In the following table I have gathered the minimum direct gaps of 10 crystals of space group P2_1/c, which were obtained from rev-vdW-DF2 calculations carried out in Quantum ESPRESSO 7.5. While the other values come from the calculations, the mean atomic mass is fixed by the formula of each crystal.

```
crystal  mean atomic mass (u)  minimum direct gap (eV)
SiS2                     30.7                     3.04
PtI2                    149.6                     0.95
InI3                    123.9                     1.87
SiSn2S4                  56.2                     1.91
Ge5O6                    41.7                     2.22
InBr3                    88.6                     2.23
LiH2NO3                  10.1                     2.82
InCl3                    55.3                     2.83
PdPtS4                   71.6                     0.96
AuBr3                   109.2                     0.72
```

Crystals with a higher mean atomic mass tend to have a smaller minimum direct gap, although this is a general tendency and not a strict rule. An example that breaks the trend is InBr3, whose mean atomic mass of 88.6 u is higher than the 56.2 u of SiSn2S4, but whose minimum direct gap of 2.23 eV is larger than the 1.91 eV of SiSn2S4. At 3.04 eV, the minimum direct gap of SiS2 is the largest in the table, whereas AuBr3 has the smallest minimum direct gap, with 0.72 eV. The series InCl3 2.83 eV, InBr3 2.23 eV, InI3 1.87 eV shows a steady fall in minimum direct gap as one element is replaced by the next one down its group.